### The effective hole mass and band gap of crystals that contain tellurium

For 7 crystals that contain tellurium, the effective hole mass and band gap were calculated with r2SCAN+rVV10 using VASP 6.6.1, and the results are collected in the following table. Structural relaxation was done separately, with PBEsol, before the properties were calculated. Whether all of these crystals can be prepared is not something calculations of this kind can show. Some of them have so far been described only in theory.

| crystal | structure | hole mass (mₑ) | band gap (eV) |
|---|---|---|---|
| HgPb3Te4 | R3m | 0.41 | 0.64 |
| GeTeO4 | Cmmm | 0.56 | 0.71 |
| AlInCu2Te4 | I-4 | 0.21 | 1.00 |
| AlInAg2Te4 | I-4 | 0.26 | 1.05 |
| RbInTe2 | I4/mcm | 0.70 | 1.39 |
| K2TeBr3Cl3 | R3m | 1.49 | 2.31 |
| Cs2TeBr3Cl3 | R3m | 1.69 | 2.46 |

In general, the effective hole mass is larger where the band gap is larger, with some exceptions. Not every pair follows this rule. With 1.00 eV against 0.64 eV, AlInCu2Te4 has a larger band gap than HgPb3Te4, but its effective hole mass is smaller: 0.21 mₑ compared with 0.41 mₑ. Among the crystals in the table, Cs2TeBr3Cl3 has the largest band gap, at 2.46 eV, and HgPb3Te4 the smallest, at 0.64 eV.